For 7 films with (001) faces, the ionisation energy, band gap and electron affinity were calculated with PBE using SIESTA 5.4.2, and the results are collected in the table below.

| crystal | crystal structure | film | ionisation energy (eV) | band gap (eV) | electron affinity (eV) |
|---|---|---|---|---|---|
| BaAgO2(001) | – | 9 Å, Ba at the surface | 3.895 | 0.7 | 3.2 |
| GeO2(001) | C2/m | 19.2 Å | 7.219 | 1.2 | 6.0 |
| Si3Ge(001) | Cmcm | 7.8 Å, H-capped | 4.686 | 1.3 | 3.4 |
| ZrTiO4(001) | P2/c | 7.6 Å | 5.937 | 2.5 | 3.5 |
| HfO2(001) | rutile | 11.3 Å | 5.265 | 3.5 | 1.7 |
| YNbO4(001) | P2/c | 5.3 Å | 7.079 | 4.0 | 3.1 |
| CsCl(001) | rock salt | 10.6 Å | 5.536 | 4.9 | 0.6 |

Among these crystals, the band gap is largest for CsCl(001) (4.9 eV) and smallest for BaAgO2(001) (0.7 eV). The electron affinity and the band gap tend to move in opposite directions: crystals with a larger electron affinity mostly show a smaller band gap. ZrTiO4(001) departs from this tendency: its electron affinity is larger than that of BaAgO2(001) (3.5 eV against 3.2 eV), yet its band gap is larger (2.5 eV against 0.7 eV).